Table of mean nearest-neighbour distance, band gap and formation energy for crystals that contain fluorine

I calculated the mean nearest-neighbour distance, band gap and formation energy of 6 crystals that contain fluorine with revPBE+D3(BJ) in CP2K, and the table below lists the results. I took the mean atomic mass from the formula, not from the calculations.

| crystal | structure | mean nearest-neighbour distance (Å) | band gap (eV) | formation energy (eV/atom) | mean atomic mass (u) |
|---|---|---|---|---|---|
| MgF2 | rutile | 2.0147 | 6.84 | -3.4178 | 20.77 |
| Zn3CdF8 | C2/m | 2.0677 | 3.18 | -2.1392 | 38.38 |
| MgF2 | Imma | 1.9543 | 6.43 | -3.2077 | 20.77 |
| MgF2 | Pa-3 | 2.0547 | 6.78 | -3.3910 | 20.77 |
| MgF2 | fluorite | 2.1710 | 6.32 | -3.3219 | 20.77 |
| Mg3CdF8 | C2/m | 2.0429 | 5.17 | -3.0631 | 28.11 |

I get the smallest band gap for Zn3CdF8 (3.18 eV) and the largest band gap for MgF2 (rutile) (6.84 eV). I see a tendency for the formation energy to be lower where the band gap is larger. MgF2 (Imma) and MgF2 (fluorite) do not fit the trend: band gap 6.43 eV against 6.32 eV, yet formation energy -3.2077 eV/atom against -3.3219 eV/atom, so the formation energy of MgF2 (Imma) is higher.